For 9 crystals of 5 elements, the band gap and density were calculated with r2SCAN, using VASP, and the results are collected in the following table.

<table>
<tr><th>crystal</th><th>structure</th><th>band gap (eV)</th><th>density (g/cm³)</th></tr>
<tr><td>ScHfVW2Mo</td><td>Cm</td><td>0.00</td><td>11.6</td></tr>
<tr><td>NaLiLa2Hf4O12</td><td>P1</td><td>4.32</td><td>7.8</td></tr>
<tr><td>LaTiFePbO6</td><td>F-43m</td><td>0.95</td><td>7.5</td></tr>
<tr><td>LaAg2SbSe2O2</td><td>P4mm</td><td>0.23</td><td>7.2</td></tr>
<tr><td>ZrHfSiGeO8</td><td>I-4</td><td>4.87</td><td>6.9</td></tr>
<tr><td>Ba4Zr2HfTiO12</td><td>I4/mmm</td><td>2.87</td><td>6.7</td></tr>
<tr><td>LaScTiSnO6</td><td>F-43m</td><td>2.71</td><td>5.8</td></tr>
<tr><td>Cs2Y2Hg2SeS5</td><td>Amm2</td><td>2.26</td><td>5.1</td></tr>
<tr><td>Al4In2BiAs4P</td><td>P3m1</td><td>0.00</td><td>4.8</td></tr>
</table>

The density is highest for ScHfVW2Mo, at 11.6 g/cm³, and lowest for Al4In2BiAs4P, at 4.8 g/cm³. Within this set of crystals, the band gap does not appear to depend on the density in any systematic way. The mean density is 8.2 g/cm³ among the 4 crystals that contain hafnium and 6.1 g/cm³ among those that do not.